Density of states near the Fermi level, volume per atom and density across crystals of space group Cm that contain carbon

Calculated values of the density of states near the Fermi level, volume per atom and density are reported here for 16 crystals of space group Cm that contain carbon. All calculations used PBEsol as implemented in VASP. Whether all of these crystals can be made is not addressed by calculations of this type, and some of them are purely hypothetical.

```json
[
  {"crystal": "VW2CN2", "DOS within 0.2 eV of the Fermi level (states/eV per atom)": 0.341, "volume per atom (Å³)": 9.6, "density (g/cm³)": 13.17},
  {"crystal": "VW3MoC4N", "DOS within 0.2 eV of the Fermi level (states/eV per atom)": 0.169, "volume per atom (Å³)": 10.0, "density (g/cm³)": 12.68},
  {"crystal": "NbW2CN2", "DOS within 0.2 eV of the Fermi level (states/eV per atom)": 0.304, "volume per atom (Å³)": 10.3, "density (g/cm³)": 13.41},
  {"crystal": "TaW2CN2", "DOS within 0.2 eV of the Fermi level (states/eV per atom)": 0.304, "volume per atom (Å³)": 10.3, "density (g/cm³)": 15.75},
  {"crystal": "Nb3VC2N2", "DOS within 0.2 eV of the Fermi level (states/eV per atom)": 0.571, "volume per atom (Å³)": 10.4, "density (g/cm³)": 7.58},
  {"crystal": "Hf2Nb3CN4", "DOS within 0.2 eV of the Fermi level (states/eV per atom)": 0.362, "volume per atom (Å³)": 11.0, "density (g/cm³)": 10.63},
  {"crystal": "GeC", "DOS within 0.2 eV of the Fermi level (states/eV per atom)": 0.154, "volume per atom (Å³)": 12.1, "density (g/cm³)": 5.81},
  {"crystal": "SiGe2C3", "DOS within 0.2 eV of the Fermi level (states/eV per atom)": 0.223, "volume per atom (Å³)": 13.3, "density (g/cm³)": 4.36},
  {"crystal": "Si5Ge2C3", "DOS within 0.2 eV of the Fermi level (states/eV per atom)": 0.174, "volume per atom (Å³)": 13.8, "density (g/cm³)": 3.88},
  {"crystal": "Si2Ge5C3", "DOS within 0.2 eV of the Fermi level (states/eV per atom)": 0.281, "volume per atom (Å³)": 13.9, "density (g/cm³)": 5.44},
  {"crystal": "HfSi3Ge2C2", "DOS within 0.2 eV of the Fermi level (states/eV per atom)": 0.127, "volume per atom (Å³)": 14.5, "density (g/cm³)": 6.18},
  {"crystal": "Si2GeC", "DOS within 0.2 eV of the Fermi level (states/eV per atom)": 0.127, "volume per atom (Å³)": 15.0, "density (g/cm³)": 3.89},
  {"crystal": "Si6GeC", "DOS within 0.2 eV of the Fermi level (states/eV per atom)": 0.074, "volume per atom (Å³)": 17.4, "density (g/cm³)": 3.02},
  {"crystal": "Si9C", "DOS within 0.2 eV of the Fermi level (states/eV per atom)": 0.056, "volume per atom (Å³)": 17.7, "density (g/cm³)": 2.49},
  {"crystal": "Si3Ge2PbC2", "DOS within 0.2 eV of the Fermi level (states/eV per atom)": 0.255, "volume per atom (Å³)": 17.9, "density (g/cm³)": 5.35},
  {"crystal": "Sn9C", "DOS within 0.2 eV of the Fermi level (states/eV per atom)": 0.147, "volume per atom (Å³)": 30.1, "density (g/cm³)": 5.96}
]
```

In terms of density of states near the Fermi level, Nb3VC2N2 (0.571 states/eV per atom) and Si9C (0.056 states/eV per atom) mark the two ends of the range. In general, the density is higher where the density of states near the Fermi level is higher, although the trend is not strict. The tendency does not hold for SiGe2C3 compared with HfSi3Ge2C2. Although the density of states near the Fermi level of SiGe2C3 is higher, 0.223 states/eV per atom as opposed to 0.127 states/eV per atom, its density of 4.36 g/cm³ is lower than the 6.18 g/cm³ of HfSi3Ge2C2. The 3 crystals that contain niobium have a mean density of states near the Fermi level of 0.412 states/eV per atom, compared with 0.187 states/eV per atom for the rest.